## Table of density, mean nearest-neighbour distance and formation energy for crystals of space group P-6m2

The following table holds the density, mean nearest-neighbour distance and formation energy of 12 crystals of space group P-6m2. The values come from calculations in VASP with PBEsol. The mean atomic mass requires no calculation. It is fixed by the formula.

\begin{tabular}{lrrrr}
\hline
crystal & density (g/cm³) & mean nearest-neighbour distance (Å) & mean atomic mass (u) & formation energy (eV/atom) \\
\hline
CaMg9FeCo & 2.5 & 2.78 & 31.13 & 0.1395 \\
Ag3Ru7 & 12.0 & 2.63 & 103.11 & 0.1006 \\
AlW6SiC4 & 13.8 & 2.22 & 100.51 & 0.0973 \\
RbIn6Ni4 & 7.9 & 2.68 & 91.74 & -0.0625 \\
ZnCr4GeC2 & 7.1 & 2.11 & 46.25 & -0.1214 \\
LiIn3Ni6Sb3 & 8.6 & 2.61 & 82.22 & -0.2090 \\
ZrTiWC & 9.5 & 2.35 & 83.74 & -0.2224 \\
Cd3Te2Se & 7.2 & 2.93 & 111.90 & -0.2535 \\
NaLi2CuS2 & 3.0 & 2.55 & 27.42 & -0.7488 \\
TiW2N3 & 12.8 & 2.15 & 76.26 & -0.9084 \\
TaNb4P5 & 7.6 & 2.52 & 70.74 & -1.0760 \\
Sc5Al3N8 & 3.6 & 2.07 & 26.11 & -1.6323 \\
\hline
\end{tabular}

Of all entries, AlW6SiC4 has the highest density (13.8 g/cm³) and CaMg9FeCo the lowest density (2.5 g/cm³). Across the table, the mean atomic mass mostly increases with the density. TiW2N3 and Cd3Te2Se depart from this tendency. The density of TiW2N3 is higher (12.8 g/cm³ against 7.2 g/cm³), but its mean atomic mass is lower (76.26 u against 111.90 u). Density equals mean atomic mass over volume per atom. For Cd3Te2Se the volume per atom is 25.877 Å³, for TiW2N3 it is 9.883 Å³. The extra room taken by the atoms of Cd3Te2Se makes it less dense than TiW2N3 despite their greater mass. The density of ZnCr4GeC2, 7.1 g/cm³, is close to that of Cd3Te2Se, 7.2 g/cm³. Their mean atomic masses differ clearly: 46.25 u against 111.90 u. Averaged over the 3 crystals that contain tungsten, the density is 12.0 g/cm³. For the remaining crystals it is 6.6 g/cm³.